## Films that contain nitrogen, calculated mean nearest-neighbour distance and band gap

For 15 films that contain nitrogen, the mean nearest-neighbour distance and band gap were calculated with LDA in CP2K 2026.2. The values are given below.

```
crystal,crystal structure,film,mean nearest-neighbour distance (Å),band gap (eV)
TiN(001),rock salt,6.3 Å,2.0274,0.00
ZrAlMoN3(110),I4mm,6.5 Å,2.0134,0.00
ZrN(001),rock salt,11.4 Å,2.2193,0.00
Ca2ZnN2(100),I4/mmm,7.1 Å,1.9689,0.00
Ti5VN6(100),C2/m,18.8 Å,2.0318,0.00
VMoN2(10-10),P-3m1,7.3 Å,2.0017,0.00
GaInSbN(11-20),R3m,5.8 Å,2.1227,0.00
YSc2N3(010),Immm,9.3 Å,2.1974,0.00
Sc2Al3N5(001),–,"10 Å, Sc at the surface",2.0041,0.30
AlB2N3(010),Cm,4.0 Å,1.5299,1.03
Al2PN(11-20),P3m1,8.7 Å,1.9604,1.13
Si15P2N18(0001),–,"7 Å, P at the surface",1.7010,1.41
GaAlN2(11-20),P3m1,4.8 Å,1.8252,1.63
NaNO2(010),Imm2,10.8 Å,1.5254,1.93
Sc2Al5Ga3N10(11-20),–,"8 Å, Sc at the surface",1.8723,2.32
```

Crystals with a larger band gap mostly have a smaller mean nearest-neighbour distance. Against the tendency, the mean nearest-neighbour distance of Sc2Al5Ga3N10(11-20) is larger than that of AlB2N3(010) (1.8723 Å against 1.5299 Å), although Sc2Al5Ga3N10(11-20) has the larger band gap (2.32 eV against 1.03 eV). Of all entries, the mean nearest-neighbour distance is largest for ZrN(001), at 2.2193 Å, and smallest for NaNO2(010), at 1.5254 Å.